## Table of effective electron mass, volume per atom and minimum direct gap: crystals that contain indium

The table lists 9 crystals that contain indium with their effective electron mass, volume per atom and minimum direct gap, all calculated with optB88-vdW in CP2K.

```
crystal	electron mass (mₑ)	volume per atom (Å³)	minimum direct gap (eV)
KInSe2 (P-4m2)	0.19	35.589	0.7
GaInAsCl (R3m)	0.55	29.919	1.2
Cs2NaInCl6 (Fm-3m)	0.44	29.452	2.9
K2GaInS4 (I-4)	0.34	27.142	1.9
AlIn2AsP2 (Cm)	0.06	25.484	0.6
In2CdS4 (spinel)	0.09	24.085	0.9
YSc2InN4 (Pmmm)	0.31	12.781	0.8
MgGaInO4 (R3m)	0.23	12.146	2.0
Sc5In2N7 (C2/m)	0.42	11.936	1.0
```

As a tendency, the crystals with the larger effective electron masses are also those with the larger minimum direct gaps, with some exceptions. This does not hold for Sc5In2N7 against MgGaInO4. With 0.42 mₑ its effective electron mass is larger than the 0.23 mₑ of MgGaInO4, but its minimum direct gap is smaller: 1.0 eV compared with 2.0 eV. The minimum direct gap is largest for Cs2NaInCl6 (2.9 eV) and smallest for AlIn2AsP2 (0.6 eV).